### Table of distance to the site's neighbours and maximum gap near the Fermi level for point defects in crystals that contain silicon

The table lists distance to the site's neighbours and maximum gap near the Fermi level for 10 point defects in crystals that contain silicon, all calculated with PBEsol in GPAW 26.7.0.

| crystal | crystal structure | defect | mean distance to neighbours (Å) | max. gap near the Fermi level (eV) |
|---|---|---|---|---|
| NiSi3P4 | I-42m | Au-doped, cell of 32 atoms | 2.364 | 0.3 |
| Si3N4 | Fd-3m | 16.7% Sb | 1.984 | 2.2 |
| Si | R-3m | 3.12% P, −2% biaxial strain in the (111) plane | 2.315 | 0.2 |
| SiC | wurtzite | Al-doped, cell of 36 atoms | 1.986 | 2.1 |
| SiGe | Cm | Al-doped, cell of 32 atoms | 2.454 | 0.4 |
| Si5Ge3 | Pm | 5% As | 2.468 | 0.2 |
| SiO2 | P4_32_12 | 25% B | 1.458 | 5.5 |
| Si2GeN4 | Pm | 12.5% S | 2.172 | 2.2 |
| Ca4SiGe | P4/mmm | P-doped, cell of 24 atoms | 3.071 | 0.4 |
| SiGe2 | P3m1 | 8.33% Ga | 2.438 | 0.3 |

Where the maximum gap near the Fermi level was larger, the distance to the site's neighbours was mostly smaller. The comparison of P-doped Ca4SiGe with Si with 3.12% P ran the other way. With 0.4 eV against 0.2 eV, P-doped Ca4SiGe had the larger maximum gap near the Fermi level, yet its distance to the site's neighbours of 3.071 Å was larger than the 2.315 Å of Si with 3.12% P.